Results on change in volume per atom and distance to the site's neighbours for point defects in crystals that contain gallium

Calculations with VASP 6.6.1 at the r2SCAN level have now been completed for 8 point defects in crystals that contain gallium, and the table gives their change in volume per atom and distance to the site's neighbours.

\begin{tabular}{lrrrr}
\hline
crystal & crystal structure & defect & change in volume (\%) & mean distance to neighbours (Å) \\
\hline
Ga2O3 & C2/m & 8.33\% Sn & 3.468 & 2.008 \\
GaSb & zinc blende & 25\% Ge & 2.949 & 2.727 \\
Al3GaBiSb3 & Pmm2 & Sn-doped, cell of 32 atoms & 2.364 & 2.866 \\
AlGa7N8 & P3m1 & 12.5\% C & 1.255 & 2.010 \\
AlGa2Sb3 & Cm & 16.7\% Si & 0.497 & 2.638 \\
Al2Ga3As4P & R3m & 25\% S & -0.342 & 2.382 \\
Be2AlGaIr4 & R-3m & Si-doped, cell of 32 atoms & -0.480 & 2.476 \\
Ga2InAu2 & P6\_3/mmc & Al-doped, cell of 30 atoms & -1.480 & 2.701 \\
\hline
\end{tabular}

Ranked by change in volume per atom, Ga2O3 with 8.33% Sn stands at the top with 3.468 % and Al-doped Ga2InAu2 at the bottom with -1.480 %. As far as this table goes, knowing the change in volume per atom says little about the distance to the site's neighbours.